## Crystals that contain silicon: effective hole mass and band gap

6 crystals that contain silicon. Columns: effective hole mass and band gap. Values calculated with PBEsol, run in VASP 6.6.1. Input structures: relaxed with PBE. The mean atomic mass needs no calculation and is given from the formula.

| crystal | mean atomic mass (u) | hole mass (mₑ) | band gap (eV) |
|---|---|---|---|
| MgZnSi4O10 (Amm2) | 23 | 3.1 | 3.568 |
| Na4SiGeO6 (Cm) | 24 | 3.8 | 3.179 |
| Si2P2O (Cmc2_1) | 27 | 0.8 | 1.411 |
| Na4SiGeS6 (Cm) | 32 | 1.5 | 2.275 |
| Si3Ge (P3) | 39 | 0.2 | 0.307 |
| HfSiO4 (I4_1/amd) | 45 | 2.4 | 5.163 |

In most rows a larger effective hole mass goes with a larger band gap. Counterexample: effective hole mass of Na4SiGeO6 is larger than that of HfSiO4 (3.8 mₑ, 2.4 mₑ), yet the band gap of Na4SiGeO6 is smaller (3.179 eV, 5.163 eV). Of all entries, Na4SiGeO6 has the largest effective hole mass and Si3Ge the smallest (3.8 mₑ and 0.2 mₑ). As usual for PBEsol, the band gaps here are likely smaller than measured.